The table below lists the mean nearest-neighbour distance and density of states near the Fermi level of 10 crystals of space group R-3m, all calculated with PBEsol in VASP.

| crystal | mean nearest-neighbour distance (Å) | DOS within 0.2 eV of the Fermi level (states/eV per atom) |
|---|---|---|
| Ta2Nb3P5 | 2.502 | 0.652 |
| Al2Cu3Ag3 | 2.575 | 0.271 |
| ZrTiSe4 | 2.611 | 0.518 |
| CrW4 | 2.674 | 0.548 |
| GeSn4 | 2.721 | 0.077 |
| Na6TeC | 2.731 | 0.408 |
| Ti3W | 2.740 | 1.736 |
| GaAg | 2.790 | 0.338 |
| ZnCdTe2 | 2.883 | 0.463 |
| Sb2TeSe | 2.995 | 0.536 |

Neither a rising nor a falling tendency of the density of states near the Fermi level with the mean nearest-neighbour distance can be made out in these data. Among all entries, the largest mean nearest-neighbour distance is found for Sb2TeSe and the smallest mean nearest-neighbour distance for Ta2Nb3P5, with values of 2.995 Å and 2.502 Å respectively.